Calculated values of formation energy and mean nearest-neighbour distance are given below for 9 crystals that contain nitrogen. All were obtained with r2SCAN in VASP.

```
crystal,structure,formation energy (eV/atom),mean nearest-neighbour distance (Å)
ZrMo5N6,C2/m,-0.702,2.1640
AgNO3,R3m,-0.282,1.5332
Ga5SbP2N2,R3m,-0.141,2.1566
NaN3,R-3m,-0.181,1.5046
Zr2SN2,P6_3/mmc,-2.028,2.2738
Ta5NbC2N4,Cm,-1.059,2.0936
Sc3InN4,P2/c,-1.625,2.2323
Hf4CN3,R-3m,-1.825,2.2592
Al5InN6,Cm,-1.376,1.9039
```

At the ends of the range of the formation energy stand Ga5SbP2N2 (-0.141 eV/atom) and Zr2SN2 (-2.028 eV/atom). Crystals with a larger mean nearest-neighbour distance tend to have a lower formation energy, though not without exceptions. An exception is seen for ZrMo5N6 and Al5InN6: ZrMo5N6 has the larger mean nearest-neighbour distance of the two (2.1640 Å against 1.9039 Å), yet its formation energy is higher (-0.702 eV/atom against -1.376 eV/atom).